**Table of lattice parameter a, lattice parameter b and bulk modulus for crystals of space group P2/m that contain phosphorus**

The table lists the lattice parameter a, lattice parameter b and bulk modulus of 6 crystals of space group P2/m that contain phosphorus, as calculated with MACE-MPA-0 in MACE.

| crystal | a (Å) | b (Å) | bulk modulus (GPa) |
|---|---|---|---|
| Li5PCl2 | 7.1039 | 4.1141 | 27 |
| CaEuMn4P4 | 6.6572 | 3.8069 | 71 |
| Y2Sc2AlInP6 | 6.6767 | 3.8695 | 89 |
| Y4PClO4 | 6.5963 | 3.8455 | 94 |
| TaNb7P8 | 6.3278 | 3.4479 | 117 |
| MnRhP4 | 5.0812 | 2.8629 | 173 |

Crystals with a larger lattice parameter a tend to have a lower bulk modulus. One exception concerns Y2Sc2AlInP6 and CaEuMn4P4. The lattice parameter a is larger for Y2Sc2AlInP6 (6.6767 Å) than for CaEuMn4P4 (6.6572 Å), while the bulk modulus of Y2Sc2AlInP6, at 89 GPa, is higher than that of CaEuMn4P4, at 71 GPa. The bulk modulus ranges from 27 GPa for Li5PCl2 to 173 GPa for MnRhP4.